## Table of minimum direct gaps: crystals that contain gallium

The table gives minimum direct gaps for 11 crystals that contain gallium, calculated with LDA in ABINIT. Before these calculations, all structures had been relaxed with r2SCAN. Mean atomic mass needs no calculation and is derived from the formula.

```
crystal                mean atomic mass (u)  minimum direct gap (eV)
Ga3SbAsP (Cm)                            73                    0.147
Al3GaP4 (Cm)                             34                    1.780
GaCu2BiO4 (P-3m1)                        59                    1.162
Li2GaBiO4 (P-3m1)                        45                    2.201
ScAlGa2N4 (Pm)                           33                    2.777
YGa5N6 (P-3m1)                           43                    0.705
GaInAsP (Pmn2_1)                         73                    0.259
RbHf2GaO6 (P4/mmm)                       61                    1.770
ZrGaAu (half-Heusler)                   119                    0.613
GaN (NiAs type)                          42                    1.764
GaN (rock salt)                          42                    2.830
```

Broadly, minimum direct gap falls as mean atomic mass rises. The tendency fails for RbHf2GaO6 and YGa5N6: mean atomic mass 61 u against 43 u, minimum direct gap 1.770 eV against 0.705 eV. The crystal with the higher mean atomic mass, RbHf2GaO6, has the larger minimum direct gap. Mean minimum direct gap: 0.729 eV for the 3 crystals that contain phosphorus, 1.728 eV for the others.